The table lists the density, volume per atom and lattice parameter c of 10 crystals of space group C2/m, calculated with PBEsol+U in VASP.

```
crystal    density (g/cm³)  volume per atom (Å³)   c (Å)
TiIr3O8              9.731                10.701  4.5434
CdCu2SnO4            6.339                13.824  5.9009
AlInCu2O4            5.898                11.716  5.4164
AlGaCu2O4            5.762                10.368  5.0581
ScAlCu2O4            4.869                11.213  5.2862
LiCuO2               4.741                 8.973  5.5455
NaCuO2               4.382                11.229  6.0949
Mg5ZnO6              4.214                 9.290  5.9419
MgAs2O6              4.006                12.442  6.3369
MgV2O6               3.115                13.160  6.9701
```

Of the crystals listed, TiIr3O8 has the highest density (9.731 g/cm³) and MgV2O6 the lowest (3.115 g/cm³). A higher density tends to accompany a smaller lattice parameter c, though not in every case. Contrary to this tendency, the lattice parameter c of CdCu2SnO4 (5.9009 Å) is larger than that of ScAlCu2O4 (5.2862 Å), even though the density of CdCu2SnO4 (6.339 g/cm³) is higher than that of ScAlCu2O4 (4.869 g/cm³). Averaged over the 3 crystals that contain magnesium, the density is 3.778 g/cm³. Over the other crystals it is 5.960 g/cm³. It cannot be inferred from these calculations that all of the crystals are obtainable in practice, and some have so far been proposed only theoretically.